# Films that contain vanadium: maximum atomic spin moment, mean nearest-neighbour distance and density of states near the Fermi level

The table below lists the maximum atomic spin moment, mean nearest-neighbour distance and density of states near the Fermi level of 13 films that contain vanadium. All values were calculated with PBEsol in the unnamed plane-wave code.

```
crystal	crystal structure	film	max. spin moment of an atom (μB)	mean nearest-neighbour distance (Å)	DOS within 0.2 eV of the Fermi level (states/eV per atom)
VAlCo2(110)	Heusler	4.0 Å	0.000	2.2985	1.23
V8Pd5Pt5(001)	–	7 Å, Pt at the surface	0.360	2.5225	1.09
Sr2VO4(001)	–	13 Å, Sr at the surface	0.547	2.0960	0.36
VTl2CS(11-20)	P-6m2	5.2 Å	0.723	2.3247	0.57
VO2(100)	rutile	4.5 Å	0.757	1.7863	0.39
HfVO4(010)	Cmmm	6.6 Å	0.792	1.9011	0.35
Ti2VSi2Ge(010)	–	9 Å, V at the surface	0.920	2.5338	0.78
ZrVSe4(010)	Pc	6.3 Å	0.934	2.4029	0.52
V4SeO7(110)	–	13 Å, Se at the surface	1.058	1.9145	0.46
VNi2Si3(111)	–	12 Å, V at the surface	1.171	2.2992	0.63
HfVSe4(001)	P2_1/c	11.9 Å	1.337	2.4282	0.45
VNi4Si2Ge(100)	–	9 Å, V at the surface	1.505	2.3175	0.71
VCrAs2(110)	Pmc2_1	14.4 Å	1.584	2.3779	0.75
```

- The maximum atomic spin moment ranges from 0.000 μB for VAlCo2(110) to 1.584 μB for VCrAs2(110).
- Knowing the maximum atomic spin moment of a crystal in this table says little about its mean nearest-neighbour distance.
- Among the 3 entries that contain silicon, the mean maximum atomic spin moment is 1.199 μB. Among the other entries, it is 0.809 μB.